### Results for point defects in crystals that contain bromine: distance to the site's neighbours and gap between filled and empty levels

Calculations with r2SCAN in VASP gave the distance to the site's neighbours and gap between filled and empty levels listed here for 6 point defects in crystals that contain bromine.

```
crystal     crystal structure                             defect  mean distance to neighbours (Å)  gap between filled and empty levels (eV)
Rb2SnBr6                Fm-3m          K-doped, cell of 36 atoms                             3.78                                       1.7
RbSn2AsBr2              P-6m2         Cl-doped, cell of 24 atoms                             3.27                                       0.2
SrBrF                  P4/nmm          S-doped, cell of 24 atoms                             3.21                                       1.3
RbPb2PBr2               P-6m2          S-doped, cell of 24 atoms                             3.05                                       0.0
Y2CdP2Br2                 R3m                           12.5% Se                             2.86                                       0.0
BiSb3Br4O4                  –  Pb-doped, sheet, cell of 24 atoms                             2.60                                       0.0
```

As a tendency, crystals with a larger distance to the site's neighbours also showed a larger gap between filled and empty levels. One exception was Cl-doped RbSn2AsBr2: its distance to the site's neighbours was larger than that of S-doped SrBrF (3.27 Å against 3.21 Å), yet its gap between filled and empty levels was smaller (0.2 eV against 1.3 eV). Of all entries, the distance to the site's neighbours was largest for K-doped Rb2SnBr6 (3.78 Å) and smallest for Pb-doped BiSb3Br4O4 (2.60 Å). Averaged over the 3 crystals that contain rubidium, the distance to the site's neighbours was 3.37 Å, compared with 2.89 Å for the others.